# Results for films that contain nickel, density of states near the Fermi level and work function

Below are the density of states near the Fermi level and work function for 8 films that contain nickel, calculated with PW91 as implemented in GPAW 26.7.0. The crystal structures were relaxed beforehand with PBE.

```
crystal,crystal structure,film,DOS within 0.2 eV of the Fermi level (states/eV per atom),work function (eV)
NiAg2(0001),–,"14 Å, Ni at the surface",1.18,4.78
Fe4Ni(111),–,"8 Å, Ni at the surface",1.01,4.48
NiCu3Pt(001),–,"13 Å, Pt at the surface",0.88,5.33
CoNiSiGe(001),P2_1/m,17.8 Å,0.56,4.47
NiPtSiGe(010),P2_1/m,7.2 Å,0.55,4.75
CoNiSi2(100),Pmn2_1,9.5 Å,0.43,4.72
NiIrSi2(110),Pmc2_1,8.7 Å,0.42,4.63
Ni2SiGe(110),Pmm2,4.6 Å,0.40,4.79
```

In this table the work function and the density of states near the Fermi level show no clear relation to each other.